**Overview of maximum atomic spin moment and density of states near the Fermi level in films that contain cobalt**

The values of maximum atomic spin moment and density of states near the Fermi level shown here for 10 films that contain cobalt come from LDA calculations carried out in VASP 6.6.1. The geometries used here come from an earlier relaxation with PBEsol.

| crystal | crystal structure | film | max. spin moment of an atom (μB) | DOS within 0.2 eV of the Fermi level (states/eV per atom) |
|---|---|---|---|---|
| CoRuSiGe(100) | P2_1 | 9.2 Å | 0.0 | 0.537 |
| Al2CoCu(110) | P4/mmm | 8.1 Å | 0.0 | 0.563 |
| CoSi(110) | CsCl type | 7.8 Å | 0.0 | 0.757 |
| CoRu(110) | P4/mmm | 10.8 Å | 0.4 | 1.661 |
| Co2C(100) | Pnnm | 10.8 Å | 0.7 | 1.013 |
| Al2Co(11-20) | CdI2 type | 4.1 Å | 1.2 | 0.995 |
| CoCu2(001) | I4/mmm | 11.0 Å | 1.4 | 0.969 |
| Zn2Co3Pt15(111) | – | 11 Å, Zn at the surface | 1.8 | 1.355 |
| CoPt3(111) | – | 11 Å, Co at the surface | 1.9 | 1.530 |
| CoPt(11-20) | WC type | 8.0 Å | 1.9 | 1.463 |

There is a general tendency here: where the density of states near the Fermi level is higher, the maximum atomic spin moment is usually larger as well. This does not hold for CoRu(110) and CoCu2(001). The density of states near the Fermi level of CoRu(110) is higher (1.661 states/eV per atom against 0.969 states/eV per atom), but its maximum atomic spin moment of 0.4 μB is smaller than the 1.4 μB of CoCu2(001). Of the crystals in the table, 3 contain platinum. Their mean maximum atomic spin moment is 1.9 μB, while that of the others is 0.5 μB.